**Computed values of distance to the site's neighbours and change in volume per atom, point defects in crystals that contain gallium**

Listed below are the distance to the site's neighbours and change in volume per atom of 17 point defects in crystals that contain gallium, as calculated with HSE06 in the unnamed plane-wave code.

<table>
<tr><th>crystal</th><th>crystal structure</th><th>defect</th><th>mean distance to neighbours (Å)</th><th>change in volume (%)</th></tr>
<tr><td>Ba2MgGa7</td><td>P-4m2</td><td>25% La</td><td>3.49</td><td>-2.59</td></tr>
<tr><td>GaSb</td><td>zinc blende</td><td>Te-doped, cell of 32 atoms</td><td>2.99</td><td>3.23</td></tr>
<tr><td>Nb2GaC</td><td>P6_3/mmc</td><td>Ge-doped, cell of 32 atoms</td><td>2.97</td><td>-0.16</td></tr>
<tr><td>GaTe</td><td>rock salt</td><td>Zn-doped, cell of 54 atoms</td><td>2.89</td><td>-0.27</td></tr>
<tr><td>Ga5Ni</td><td>I4/mcm</td><td>Au-doped, cell of 24 atoms</td><td>2.72</td><td>3.93</td></tr>
<tr><td>Ti10Ga6C</td><td>P-31m</td><td>3.33% Ta</td><td>2.70</td><td>0.19</td></tr>
<tr><td>GaFe3</td><td>Fm-3m</td><td>25% Sn</td><td>2.65</td><td>2.98</td></tr>
<tr><td>Ga3B4P7</td><td>I-4m2</td><td>25% Sn</td><td>2.53</td><td>12.98</td></tr>
<tr><td>Mg2GaCuSe4</td><td>I-42m</td><td>As-doped, cell of 40 atoms</td><td>2.50</td><td>0.24</td></tr>
<tr><td>LaGa2PtIr</td><td>Cmme</td><td>Ge-doped, cell of 30 atoms</td><td>2.47</td><td>-0.22</td></tr>
<tr><td>GaIn3Sb4</td><td>I-42m</td><td>B-doped, cell of 32 atoms</td><td>2.36</td><td>-2.86</td></tr>
<tr><td>Ga4GeO8</td><td>C2/m</td><td>12.5% S</td><td>2.29</td><td>8.96</td></tr>
<tr><td>AgGaS2</td><td>I-42d</td><td>Al-doped, cell of 64 atoms</td><td>2.26</td><td>-0.11</td></tr>
<tr><td>GaAgO2</td><td>R-3m</td><td>25% Hg</td><td>2.22</td><td>2.50</td></tr>
<tr><td>GaN</td><td>wurtzite</td><td>4.17% Re</td><td>2.04</td><td>0.65</td></tr>
<tr><td>NbGaO4</td><td>P2/c</td><td>Ta-doped, cell of 48 atoms</td><td>1.99</td><td>0.10</td></tr>
<tr><td>GaCuO2</td><td>Pna2_1</td><td>25% Al</td><td>1.77</td><td>-1.76</td></tr>
</table>

Knowing the distance to the site's neighbours of a crystal here does not tell you much about its change in volume per atom. Although Ga4GeO8 with 12.5% S and Al-doped AgGaS2 are close in distance to the site's neighbours, at 2.29 Å and 2.26 Å, their change in volume per atom is quite different (8.96 % and -0.11 %).